Calculated volume per atom and formation energy for crystals that contain carbon

For 15 crystals that contain carbon, we calculated the volume per atom and formation energy with PBE, using VASP. The results are collected in the following table.

```
crystal    structure  volume per atom (Å³)  formation energy (eV/atom)
PtSiSnC         P3m1                  16.7                        0.12
Ta2InC      P6_3/mmc                  15.8                       −0.41
TaNb3C4        P-6m2                  13.2                       −0.47
Mn4Pt2C        Fd-3m                  13.2                        0.00
Ti3CoGe2C      Fd-3m                  13.1                       −0.73
ZrHfC2        P4/mmm                  12.8                       −0.97
La2Co17C3       R-3m                  12.1                        0.02
Sc3NiBC3          Cm                  11.7                       −0.48
TaNb4C5         Amm2                  11.6                       −0.21
Nb2Si2C3      I4/mmm                  11.6                        0.44
V6Co6C         Fd-3m                  11.4                       −0.19
Si5SnC6         P31m                  11.3                       −0.06
TaMoC2          C2/m                  10.9                       −0.27
Zn5Co7C3        Pmma                  10.5                        0.06
TbFeB2C2      I4/mmm                   9.6                       −0.12
```

There is no clear connection between the volume per atom and the formation energy of these crystals. Although Nb2Si2C3 and V6Co6C are close in volume per atom, at 11.6 Å³ and 11.4 Å³, their formation energy is quite different (0.44 eV/atom and −0.19 eV/atom). Of all crystals here, ZrHfC2 comes out with the lowest formation energy, −0.97 eV/atom. At the other end is Nb2Si2C3, with 0.44 eV/atom.